# Work function and density of states near the Fermi level in films with (110) faces

VASP calculations with r2SCAN provided the work function and density of states near the Fermi level of the 10 films with (110) faces in the table. These calculations used structures relaxed in advance with PBE.

```
crystal         crystal structure    film  work function (eV)  DOS within 0.2 eV of the Fermi level (states/eV per atom)
NbAl3Pt2(110)              Pmc2_1  11.2 Å                 4.5                                                       0.49
HfTi2CN2(110)              I4/mmm   4.4 Å                 2.6                                                       0.46
LaPtGe(110)                I4_1md   7.6 Å                 3.6                                                       0.68
LuInAu2(110)              Heusler   7.4 Å                 4.1                                                       0.51
Al3NiCuIr(110)               P4mm   8.4 Å                 4.9                                                       0.38
WSiGe(110)                   I4mm  13.9 Å                 4.3                                                       0.52
TiCrN2(110)                P4/mmm   6.3 Å                 3.3                                                       0.16
Ni2SiGe(110)                 Pmm2   6.9 Å                 4.8                                                       0.35
ScRu(110)               CsCl type   4.5 Å                 4.1                                                       1.51
MnFe2Co(110)                 P4mm   8.0 Å                 4.6                                                       0.83
```

No clear relation between the density of states near the Fermi level and the work function is apparent in the table. The work function ranges from 2.6 eV for HfTi2CN2(110) to 4.9 eV for Al3NiCuIr(110).